Comparing crystals that contain zinc by band gaps

In this example, ABINIT 10.8.3 and G0W0@PBE were used to calculate the band gaps for 10 crystals that contain zinc, and the results are collected in the table below. As a preparation step, all crystal structures were relaxed with PBE. Unlike the other columns, the mean atomic mass comes from the formula alone, not from the calculations.

```json
[
  {"crystal": "ZnCdTe2", "structure": "P-4m2", "band gap (eV)": 1.329, "mean atomic mass (u)": 108.25},
  {"crystal": "Zn2TeSe", "structure": "P3m1", "band gap (eV)": 0.990, "mean atomic mass (u)": 84.33},
  {"crystal": "ZnSe", "structure": "zinc blende", "band gap (eV)": 1.849, "mean atomic mass (u)": 72.18},
  {"crystal": "ZnBeSe2", "structure": "P3m1", "band gap (eV)": 3.111, "mean atomic mass (u)": 58.08},
  {"crystal": "MgZnSeS", "structure": "Pmm2", "band gap (eV)": 3.104, "mean atomic mass (u)": 50.18},
  {"crystal": "ZnS", "structure": "zinc blende", "band gap (eV)": 3.105, "mean atomic mass (u)": 48.72},
  {"crystal": "ZnBeS2", "structure": "P3m1", "band gap (eV)": 4.396, "mean atomic mass (u)": 34.63},
  {"crystal": "MgZnO2", "structure": "P4/mmm", "band gap (eV)": 2.897, "mean atomic mass (u)": 30.42},
  {"crystal": "MgZnO2", "structure": "P-4m2", "band gap (eV)": 3.496, "mean atomic mass (u)": 30.42},
  {"crystal": "ZnBeO2", "structure": "P3m1", "band gap (eV)": 3.955, "mean atomic mass (u)": 26.60}
]
```

Next, compare band gap and mean atomic mass. In this table, a larger band gap usually goes along with a lower mean atomic mass. Exceptions do occur, such as ZnBeSe2 compared with MgZnO2 (P4/mmm). With 3.111 eV against 2.897 eV, ZnBeSe2 has the larger band gap, but its mean atomic mass (58.08 u) is higher than that of MgZnO2 (P4/mmm) (30.42 u).